For 10 films with (111) faces, the density of states near the Fermi level and work function were calculated with revPBE using GPAW 26.7.0, and the results are given below. Before these calculations, all structures had been relaxed with PBEsol.

<table>
<tr><th>crystal</th><th>crystal structure</th><th>film</th><th>DOS within 0.2 eV of the Fermi level (states/eV per atom)</th><th>work function (eV)</th></tr>
<tr><td>Mg3Sc(111)</td><td>Cu3Au type</td><td>5.2 Å</td><td>1.3</td><td>3.7</td></tr>
<tr><td>MnNi3(111)</td><td>Cu3Au type</td><td>8.1 Å</td><td>1.2</td><td>4.7</td></tr>
<tr><td>AuSn2(111)</td><td>fluorite</td><td>7.7 Å</td><td>0.5</td><td>3.8</td></tr>
<tr><td>TaIn3(111)</td><td>–</td><td>9 Å, Ta at the surface</td><td>1.3</td><td>4.1</td></tr>
<tr><td>CoCu3(111)</td><td>Cu3Au type</td><td>8.2 Å</td><td>0.9</td><td>4.3</td></tr>
<tr><td>CoSi2(111)</td><td>fluorite</td><td>12.3 Å</td><td>0.5</td><td>4.9</td></tr>
<tr><td>ScIn3(111)</td><td>Cu3Au type</td><td>7.7 Å</td><td>0.7</td><td>3.9</td></tr>
<tr><td>In3Ag(111)</td><td>–</td><td>9 Å, Ag at the surface</td><td>0.4</td><td>3.9</td></tr>
<tr><td>In3W(111)</td><td>–</td><td>9 Å, W at the surface</td><td>1.3</td><td>4.2</td></tr>
<tr><td>VPt3(111)</td><td>Cu3Au type</td><td>8.9 Å</td><td>1.2</td><td>5.1</td></tr>
</table>

No clear tendency links the work function of these crystals to their density of states near the Fermi level. The work function ranges from 3.7 eV for Mg3Sc(111) to 5.1 eV for VPt3(111).